### Minimum direct gap, volume per atom and density of crystals that contain oxygen

The table lists minimum direct gap, volume per atom and density for 7 crystals that contain oxygen, calculated with SOGGA in VASP.

\begin{tabular}{lrrrr}
\hline
crystal & structure & minimum direct gap (eV) & volume per atom (Å³) & density (g/cm³) \\
\hline
BeO & P4\_2/mnm & 7.003 & 7.1 & 2.9 \\
ScTaO4 & P2/c & 4.095 & 11.5 & 7.0 \\
YTaO4 & P2/c & 4.392 & 12.0 & 7.7 \\
LiTaO3 & cubic perovskite & 3.054 & 12.1 & 6.5 \\
SnO2 & rutile & 0.926 & 12.2 & 6.9 \\
Cu2O & Pn-3m & 0.537 & 12.5 & 6.3 \\
RbTaO3 & cubic perovskite & 2.457 & 13.0 & 8.0 \\
\hline
\end{tabular}

There is a general tendency for a larger minimum direct gap to go with a smaller volume per atom. The tendency does not hold for YTaO4 and ScTaO4. Although the minimum direct gap of YTaO4 is larger (4.392 eV compared with 4.095 eV), its volume per atom of 12.0 Å³ is larger than the 11.5 Å³ of ScTaO4.